This table contains minimum direct gaps of 10 crystals that contain oxygen. The values come from AM05 calculations run in VASP 6.6.1. The crystal structures were relaxed with PBE beforehand. Mean atomic masses are derived from the formulas, not from the calculations.

```
crystal    structure  mean atomic mass (u)  minimum direct gap (eV)
ZrO2        P4_2/nmc                 41.07                      4.1
ZrO2        fluorite                 41.07                      3.7
ZrO2          P2_1/c                 41.07                      3.6
ScPb2SbO6       Imm2                 67.71                      2.9
Ga2O3           R-3c                 37.49                      2.6
Ta2O5           Pmm2                 63.13                      2.6
TaAlO4        I4_1md                 45.32                      2.5
LiV2HO6           R3                 20.58                      2.4
NaLaTi2O6       Amm2                 35.36                      2.4
In2O3           R-3c                 55.53                      1.1
```

No clear relation between mean atomic mass and minimum direct gap is seen in this table. The largest minimum direct gap in the table belongs to ZrO2 (P4_2/nmc) (4.1 eV), the smallest to In2O3 (1.1 eV). Of the crystals listed, 3 contain zirconium. Their mean minimum direct gap is 3.8 eV, against 2.4 eV for the others.